Crystals of space group Pm that contain nitrogen: volume per atom, density and band gap

For 8 crystals of space group Pm that contain nitrogen, the volume per atom, density and band gap were calculated with r2SCAN using VASP, and the results are collected in the table below. The mean atomic mass is not a result of the calculations. It follows directly from the chemical formula.

\begin{tabular}{lrrrr}
\hline
crystal & volume per atom (Å³) & mean atomic mass (u) & density (g/cm³) & band gap (eV) \\
\hline
LaB3N4 & 9.65 & 28 & 4.889 & 0.0 \\
Si5CN8 & 9.71 & 19 & 3.230 & 2.3 \\
GaAl3N4 & 10.65 & 26 & 4.029 & 4.2 \\
Ga3AlN4 & 11.17 & 37 & 5.429 & 2.9 \\
Al4SbN3 & 15.31 & 34 & 3.684 & 0.0 \\
Y3AlN4 & 15.67 & 44 & 4.633 & 2.2 \\
La3GaN4 & 19.01 & 68 & 5.924 & 0.9 \\
Al4Sb3N & 23.35 & 61 & 4.330 & 0.0 \\
\hline
\end{tabular}

At the top of the range for density is La3GaN4, with 5.924 g/cm³. At the bottom is Si5CN8, with 3.230 g/cm³. The mean atomic mass and the density broadly move together. A crystal with a higher mean atomic mass will usually have a higher density, though not always. Compare Al4Sb3N with LaB3N4: Al4Sb3N has the higher mean atomic mass (61 u against 28 u) but the lower density (4.330 g/cm³ against 4.889 g/cm³). Density is the mean atomic mass divided by the volume per atom. For Al4Sb3N the mean atomic mass is higher than for LaB3N4, but the volume per atom is larger as well (23.35 Å³ against 9.65 Å³), and this is enough to make Al4Sb3N the less dense of the two. Of the crystals in the table, 3 contain gallium. Their mean density is 5.127 g/cm³, whereas that of the rest is 4.153 g/cm³.